# Computed mean nearest-neighbour distance and density in crystals of three elements

For 13 crystals of three elements, we collect here the mean nearest-neighbour distance and density as obtained from MACE-MPA-0 calculations carried out in MACE 0.3.16. Unlike the other columns, the mean atomic mass is fixed by the formula and needs no calculation.

```
crystal    structure  mean nearest-neighbour distance (Å)  mean atomic mass (u)  density (g/cm³)
LaSnPb2       P4/mmm                                3.461                168.00            9.428
AgTeSe2       I4/mmm                                2.849                 98.35            6.807
LiTi2Ag         P4mm                                2.755                 52.64            5.069
Ti3MoGe4          R3                                2.596                 66.26            6.886
Mg3Zn2S5        C2/m                                2.570                 36.40            3.506
PdSiGe        P4/nmm                                2.566                 69.05            6.854
Ti3Al4Mo3       Amm2                                2.535                 53.94            5.645
Fe2Co2Ni         R3m                                2.494                 57.65            8.361
MgMn4S6          R-3                                2.479                 39.67            3.696
ScGaN2          C2/m                                2.146                 35.67            5.564
ZrSnH4          R-3m                                2.083                 35.66            6.109
MgSnO2        Pmn2_1                                2.075                 43.75            4.748
Al2CS          I-42d                                2.058                 24.51            2.699
```

In terms of mean nearest-neighbour distance, the table spans from Al2CS, at 2.058 Å, up to LaSnPb2, at 3.461 Å. A larger mean nearest-neighbour distance generally goes along with a higher mean atomic mass in this set. Among the departures from this tendency is LiTi2Ag. Its mean nearest-neighbour distance of 2.755 Å exceeds the 2.566 Å of PdSiGe, whereas its mean atomic mass (52.64 u) is lower than the 69.05 u found for PdSiGe. Another exception is found in Mg3Zn2S5 and Fe2Co2Ni. Here Mg3Zn2S5 has the larger mean nearest-neighbour distance, 2.570 Å against 2.494 Å for Fe2Co2Ni, while its mean atomic mass of 36.40 u is lower than that of Fe2Co2Ni, which is 57.65 u.